These are calculated values, not measured ones: maximum zone-centre phonon frequency without LO shift and shear modulus for 17 crystals of space group Imm2, computed with MACE-MPA-0 using MACE.

| crystal | max. phonon at Γ, no LO shift (cm⁻¹) | shear modulus (GPa) |
|---|---|---|
| ZrHf4C2N3 | 545 | 174 |
| WMo3C4 | 621 | 173 |
| ZnSiO3 | 836 | 94 |
| ZrTiCrN3 | 497 | 93 |
| Co2NiCu2 | 250 | 82 |
| SrGe6N8 | 771 | 47 |
| Zn3CdSn2O8 | 641 | 47 |
| CaRu2PbO6 | 532 | 45 |
| FeNiRuSi6 | 359 | 44 |
| YTiFe2Co2 | 277 | 39 |
| EuAlPtGe2 | 300 | 39 |
| CoNiOsSi6 | 378 | 31 |
| Ge2SeS3 | 327 | 29 |
| NiPtRuSi6 | 351 | 23 |
| Zn2CdTe3 | 164 | 17 |
| Cd3TeSeS | 229 | 14 |
| BaSrSn | 107 | 13 |

There is a tendency for the shear modulus to be higher where the maximum zone-centre phonon frequency without LO shift is higher. CoNiOsSi6 has a higher maximum zone-centre phonon frequency without LO shift than Co2NiCu2 (378 cm⁻¹ vs. 250 cm⁻¹), yet the shear modulus of CoNiOsSi6 is lower: 31 GPa vs. 82 GPa. For the 3 crystals that contain nitrogen, the mean shear modulus comes to 105 GPa, compared with 49 GPa for all other entries.